## Computed values for crystals of space group I-4: elastic constant C11, c-axis lattice thermal conductivity at 300 K and minimum optical phonon frequency

Calculated with PBEsol in the unnamed plane-wave code, the elastic constant C11, c-axis lattice thermal conductivity at 300 K and minimum optical phonon frequency of 6 crystals of space group I-4 are set out below.

```
crystal     C11 (GPa)  c-axis lattice thermal conductivity at 300 K (W/(m K))  min. optical phonon at Γ (cm⁻¹)
HfTiGe2O8         434                                                    3.70                            141.2
HfGe2SnO8         390                                                    4.23                            123.2
Al4GaAs5          117                                                   37.60                             98.3
Zn2SiGeSb4         83                                                   14.12                             49.9
GaCuHg2Se4         78                                                    1.50                             29.7
Tl2CuAgTe4         54                                                    2.82                             33.0
```

Where the minimum optical phonon frequency is higher, the elastic constant C11 is generally higher too. The tendency does not hold for Tl2CuAgTe4 and GaCuHg2Se4. Here the crystal with the higher minimum optical phonon frequency, Tl2CuAgTe4 (33.0 cm⁻¹ against 29.7 cm⁻¹), has the lower elastic constant C11 (54 GPa against 78 GPa). At 141.2 cm⁻¹, the minimum optical phonon frequency of HfTiGe2O8 is the highest in the table. The minimum optical phonon frequency of GaCuHg2Se4, at 29.7 cm⁻¹, is the lowest. Averaged over the 3 crystals that contain germanium, the minimum optical phonon frequency is 104.8 cm⁻¹. For the others the mean is 53.7 cm⁻¹.